The table summarizes the density and mean nearest-neighbour distance computed for 10 crystals of space group Pm-3n, using the PET-MAD-S 1.6 method as implemented in UPET 0.3.1. Mean atomic masses were obtained from the formulae rather than from the calculations.

```
crystal	mean atomic mass (u)	density (g/cm³)	mean nearest-neighbour distance (Å)
V3Si	45	5.86	2.4093
Nb3Sn	99	8.79	2.7364
V3Sb	69	7.73	2.5250
Nb3Bi	122	10.57	2.7543
Ti3Sb	66	6.27	2.6768
Ta	181	16.33	2.7181
V3Pd	65	7.89	2.4598
Zr3Au	118	9.32	2.8390
MgNb3	76	6.78	2.7260
MgO	20	2.31	1.9720
```

Among the crystals listed, Zr3Au exhibits the largest mean nearest-neighbour distance, at 2.8390 Å, while MgO exhibits the smallest, at 1.9720 Å. A larger mean nearest-neighbour distance is generally accompanied by a higher mean atomic mass, although the trend is not strict. This tendency is not followed by Nb3Sn and Ta. Although the mean nearest-neighbour distance of Nb3Sn is larger (2.7364 Å against 2.7181 Å), its mean atomic mass of 99 u is lower than the 181 u of Ta. Similar mean nearest-neighbour distances are obtained for Ta and MgNb3 (2.7181 Å against 2.7260 Å), whereas their mean atomic masses are clearly distinct (181 u against 76 u).